### Distance to the site's neighbours, substitution energy and change in volume per atom computed for a set of point defects in crystals that contain oxygen

The table lists 9 point defects in crystals that contain oxygen with their distance to the site's neighbours, substitution energy and change in volume per atom. We calculated these values with MACE-MPA-0+D3(BJ), using MACE 0.3.16.

| crystal | crystal structure | defect | mean distance to neighbours (Å) | substitution energy (eV) | change in volume (%) |
|---|---|---|---|---|---|
| BeO | P4_2/mnm | Br-doped, cell of 64 atoms | 2.09 | 7.61 | 3.1 |
| Ga2O3 | C2/m | Hf-doped, cell of 30 atoms | 2.09 | -4.10 | 2.6 |
| Mg2TiSiO6 | R3 | Ga-doped, cell of 40 atoms | 1.98 | 3.38 | 2.5 |
| Si2N2O | Cmc2_1 | S-doped, cell of 30 atoms | 2.15 | 3.28 | 2.4 |
| AlCuO2 | R-3m | Zn-doped, +0.8% biaxial strain in the (0001) plane, cell of 28 atoms | 2.06 | 4.69 | 0.2 |
| Na6S5O | P3 | Sr-doped, cell of 36 atoms | 2.42 | -1.86 | -0.1 |
| GeO2 | P4_2/mnm | B-doped, cell of 24 atoms | 1.99 | 1.46 | -0.2 |
| ZrO2 | P2_1/c | Ru-doped, cell of 24 atoms | 2.17 | 8.64 | -1.1 |
| LiNbZnO4 | P4_122 | Ti-doped, cell of 28 atoms | 2.00 | -0.41 | -1.4 |

Knowing the distance to the site's neighbours of a crystal here does not indicate its change in volume per atom in any clear way. Among these crystals, the distance to the site's neighbours is largest for Sr-doped Na6S5O (2.42 Å). It is smallest for Ga-doped Mg2TiSiO6 (1.98 Å). Ga-doped Mg2TiSiO6 and B-doped GeO2 have nearly the same distance to the site's neighbours, at 1.98 Å and 1.99 Å. Their changes in volume per atom differ clearly, at 2.5 % and -0.2 %.

All defects are neutral, and their energies are given for exchange of atoms with the pure elements.